Calculated density and volume per atom of elemental crystals

For 15 elemental crystals, the following table gives the density and volume per atom as calculated with r2SCAN in VASP.

| crystal | structure | density (g/cm³) | volume per atom (Å³) |
|---|---|---|---|
| K | R-3m | 0.81 | 80.1 |
| Be | hcp | 1.89 | 7.9 |
| Te | Pmc2_1 | 6.48 | 32.7 |
| Ti | Pm-3m | 4.33 | 18.4 |
| Co | P6_3/mmc | 9.82 | 10.0 |
| F | fcc | 3.46 | 9.1 |
| Nb | C2/c | 8.40 | 18.4 |
| Lu | bcc | 9.79 | 29.7 |
| In | R-3m | 7.22 | 26.4 |
| Sc | bcc | 2.96 | 25.2 |
| N | P2_13 | 0.95 | 24.6 |
| S | hcp | 3.13 | 17.0 |
| Ba | fcc | 3.38 | 67.6 |
| Pd | bcc | 11.70 | 15.1 |
| Ba | hcp | 3.45 | 66.1 |

The density is highest for Pd, at 11.70 g/cm³, and lowest for K, at 0.81 g/cm³. We find no clear connection between the volume per atom and the density of these crystals. The density of a crystal equals its mean atomic mass divided by its volume per atom. With mass in u and volume in Å³, multiplying this ratio by 1.6605 gives the density in g/cm³.